Crystals of space group P-6m2: calculated Fermi velocity and density of states near the Fermi level

I calculated the Fermi velocity and density of states near the Fermi level of 6 crystals of space group P-6m2 with PBEsol, using Elk, and collect the results in the table below. The structures used here had been relaxed with PBE in advance. The mean atomic mass column requires no calculation, as it is determined by the formula of each crystal.

\begin{tabular}{lrrr}
\hline
crystal & mean atomic mass (u) & mean Fermi velocity (×10⁵ m/s) & DOS within 0.2 eV of the Fermi level (states/eV per atom) \\
\hline
OsBC & 71.0 & 5.46 & 0.642 \\
SrInP & 77.8 & 5.45 & 0.415 \\
SrPbP & 108.6 & 6.54 & 0.339 \\
MnBC & 25.9 & 4.67 & 0.318 \\
HfWN2 & 97.6 & 2.70 & 0.296 \\
ZrTiN2 & 41.8 & 4.14 & 0.287 \\
\hline
\end{tabular}

At 6.54 ×10⁵ m/s, the Fermi velocity of SrPbP is the highest in the table. The lowest Fermi velocity, 2.70 ×10⁵ m/s, belongs to HfWN2. The Fermi velocity and the density of states near the Fermi level broadly go together in this table. A higher Fermi velocity usually comes with a higher density of states near the Fermi level.

An exception is SrPbP: its Fermi velocity of 6.54 ×10⁵ m/s is higher than that of OsBC (5.46 ×10⁵ m/s), but its density of states near the Fermi level is lower, 0.339 states/eV per atom compared with 0.642 states/eV per atom. Although the Fermi velocity is almost equal for OsBC (5.46 ×10⁵ m/s) and SrInP (5.45 ×10⁵ m/s), the density of states near the Fermi level is 0.642 states/eV per atom for the former and 0.415 states/eV per atom for the latter.